Listed here are the band gap, volume per atom and formation energy of 17 crystals of space group P-42m. Each value was computed with PBEsol in GPAW. With PBEsol, calculated band gaps tend to be smaller than measured values.

| crystal | band gap (eV) | volume per atom (Å³) | formation energy (eV/atom) |
|---|---|---|---|
| Ag2HgI4 | 1.02 | 36.47 | -0.4317 |
| SiGeSn2Te8 | 0.00 | 31.17 | 0.0580 |
| Ga5CuTe8 | 0.19 | 29.27 | -0.2730 |
| Mg3Cd3Sb4 | 0.00 | 29.13 | -0.0381 |
| Tl5CuSe8 | 0.00 | 28.21 | -0.1671 |
| TaSiGe4Pb2 | 0.00 | 26.82 | 0.4936 |
| TaCuAg2Se4 | 1.45 | 26.11 | -0.4138 |
| AlGaIn2As4 | 0.26 | 25.38 | -0.2716 |
| Mg2CdCu3Sb4 | 0.00 | 23.95 | 0.0496 |
| Ga2Au4Sn4BiSb | 0.00 | 23.94 | -0.1100 |
| ZrHf3Se8 | 0.32 | 23.01 | -1.0580 |
| In4AsPN2 | 0.00 | 20.48 | 0.0684 |
| Si5Sn2C | 0.00 | 20.04 | 0.3646 |
| LiMgPdSn | 0.00 | 16.80 | -0.5581 |
| Si5SnC2 | 0.00 | 15.64 | 0.3693 |
| ZrHf3O8 | 4.34 | 10.94 | -3.5245 |
| ZrTi3O8 | 2.45 | 10.00 | -3.1271 |

TaSiGe4Pb2 has the highest formation energy in the table, 0.4936 eV/atom. ZrHf3O8 has the lowest formation energy, -3.5245 eV/atom. Most pairs of crystals follow one pattern. The one with the larger band gap has the lower formation energy. AlGaIn2As4 and LiMgPdSn go against this. The band gap of AlGaIn2As4 is larger, 0.26 eV against 0.00 eV. Yet its formation energy is higher, -0.2716 eV/atom against -0.5581 eV/atom. TaCuAg2Se4 against ZrHf3Se8 is a further exception. For TaCuAg2Se4 the band gap is 1.45 eV, for ZrHf3Se8 it is 0.32 eV, so TaCuAg2Se4 has the larger band gap. The formation energy of TaCuAg2Se4 is -0.4138 eV/atom, which is higher than -1.0580 eV/atom. Crystals that contain zirconium, 3 of them, have a mean formation energy of -2.5699 eV/atom. The remaining ones have a mean of -0.0614 eV/atom.